**On the elastic constant C44 and mean nearest-neighbour distance of crystals that contain boron**

Calculations with PET-MAD-S 1.6+D3(BJ) in UPET provide the elastic constant C44 and mean nearest-neighbour distance of 10 crystals that contain boron, which are set out in the table below. The column of mean atomic masses stands apart from the rest, as these values follow from the formula rather than from the calculations.

```
crystal           C44 (GPa)  mean nearest-neighbour distance (Å)  mean atomic mass (u)
AlBAsN (P-6m2)          4.2                                1.867                  31.7
In6BAs7 (R3m)          24.6                                2.507                  87.4
GaCu2BSe4 (I-4)        49.0                                2.201                  65.4
Al2BAsP2 (P3m1)        53.2                                2.216                  33.6
GaBP2 (R3m)            76.4                                2.065                  35.6
AlBPN (P3m1)           85.9                                1.774                  20.7
B6Sb (R-3m)           132.6                                1.802                  26.7
GaBN2 (P-4m2)         204.5                                1.700                  27.1
Al2GaBN4 (I-42m)      208.8                                1.718                  23.8
BN (wurtzite)         319.6                                1.557                  12.4
```

The highest elastic constant C44 in the table is found for BN, namely 319.6 GPa, and the lowest for AlBAsN, namely 4.2 GPa. Looking across the table, the elastic constant C44 is mostly lower where the mean nearest-neighbour distance is larger, even if this does not hold for every pair of crystals. Al2BAsP2 runs against this tendency: its mean nearest-neighbour distance of 2.216 Å is larger than that of AlBAsN (1.867 Å), yet its elastic constant C44, 53.2 GPa, is higher than the 4.2 GPa found for AlBAsN. The mean elastic constant C44 is 27.3 GPa among the 3 crystals that contain arsenic and 153.8 GPa among those that do not.